# Table of films that contain oxygen with their ionisation energy, electron affinity and surface energy

For 11 films that contain oxygen, the table gives the ionisation energy, electron affinity and surface energy that r2SCAN calculations in the unnamed plane-wave code yield.

```
crystal           crystal structure    film  ionisation energy (eV)  electron affinity (eV)  surface energy (J/m²)
Li2MgZrO4(100)                I-4m2   6.3 Å                    5.32                     1.9                   1.08
NbGaO4(010)                    Cmmm  10.0 Å                    7.52                     5.4                   0.46
ZnAlNO(100)                  Pca2_1  13.7 Å                    5.65                     3.5                   1.74
Ga2O3(010)                     Pbcn  10.0 Å                    6.93                     5.3                   1.75
CoAs2O6(10-11)                P-31m   9.1 Å                    6.71                     5.2                   1.02
TeO2(100)                P2_12_12_1   8.6 Å                    6.90                     3.9                   0.55
NbVO5(010)                       Cm   9.2 Å                    7.01                     4.9                   0.71
La2MgMnO6(11-20)                R-3   5.5 Å                    5.85                     4.3                   1.28
MgCd2O3(11-20)                 P3m1   7.0 Å                    5.74                     4.3                   0.96
LaYO3(10-10)                    R32   3.5 Å                    5.11                     1.4                   0.77
ZrO2(100)                  P4_2/nmc  21.7 Å                    6.03                     2.0                   1.35
```

The electron affinity and the ionisation energy tend to rise together: a larger electron affinity usually comes with a higher ionisation energy. MgCd2O3(11-20) runs against this tendency: its electron affinity is larger than that of ZrO2(100) (4.3 eV against 2.0 eV), yet its ionisation energy is lower (5.74 eV against 6.03 eV). The smallest electron affinity belongs to LaYO3(10-10) (1.4 eV), the largest electron affinity to NbGaO4(010) (5.4 eV).